Crystals of three elements: maximum atomic spin moments

The table lists the maximum atomic spin moments of 12 crystals of three elements, calculated with r2SCAN in VASP. The calculations used structures that had previously been relaxed with PBE. The mean atomic mass in the table is not a result of the calculations. It follows directly from the chemical formula.

```
crystal	structure	max. spin moment of an atom (μB)	mean atomic mass (u)
Be3CuO4	Amm2	0.604	19.32
Cu3Pt2Ir	P3m1	0.713	128.84
CeIn2As2	P-3m1	1.159	103.92
VAl3O6	R3	1.838	22.79
VWSb2	P-3m1	1.904	119.58
MnSe2O6	P2_1/c	2.856	34.32
Fe4PdPt3	Cmmm	3.248	114.38
Cr3SnO	P-4m2	3.434	58.14
YMnAs2	P4/nmm	3.631	73.42
Mn3IrP	P-4m2	3.678	77.60
NaFe2O3	P-3m1	3.923	30.45
MnCdS2	R3m	4.437	57.87
```

In this table, the mean atomic mass and the maximum atomic spin moment show no clear relation. The mean maximum atomic spin moment is 3.651 μB among the 4 crystals that contain manganese and 2.103 μB among the others. The largest maximum atomic spin moment in the table belongs to MnCdS2, at 4.437 μB, and the smallest maximum atomic spin moment to Be3CuO4, at 0.604 μB.